Below you'll find volume per atom, elastic constant C12, elastic constant C11 and Fermi velocity of 14 elemental crystals, as calculated with PBE in GPAW 26.7.0.

```
crystal	structure	volume per atom (Å³)	C12 (GPa)	C11 (GPa)	mean Fermi velocity (×10⁵ m/s)
Na	I4/mmm	37.0	7.2	8.71	10.7
Ca	I4/mmm	42.1	21.0	15.54	3.2
Li	fcc	20.3	12.9	16.57	8.0
Ca	P6_3/mmc	42.4	15.2	29.54	3.0
Tl	bcc	31.0	25.3	31.40	11.5
Pb	diamond	43.5	22.4	32.71	7.7
Mg	fcc	23.0	30.8	45.82	11.5
Bi	fcc	31.8	51.2	49.18	12.3
Ge	fcc	19.6	64.1	59.29	15.5
Ga	I4/mmm	18.8	43.8	60.97	15.8
Cd	fcc	22.5	33.2	63.61	14.6
Sc	fcc	24.6	42.4	69.57	2.6
Te	Pm-3m	32.5	29.6	93.91	15.5
Ge	Pm-3m	19.9	29.9	149.42	13.9
```

Crystals with a higher elastic constant C11 mostly have a higher elastic constant C12 as well, though not in every case. Te goes against this: its elastic constant C11 is higher than that of Bi (93.91 GPa against 49.18 GPa), yet its elastic constant C12 is lower, 29.6 GPa against 51.2 GPa. The highest elastic constant C11 in the table belongs to Ge (Pm-3m) at 149.42 GPa, and the lowest to Na at 8.71 GPa. PBE usually gives volumes slightly larger than measured, so the densities come out slightly too low.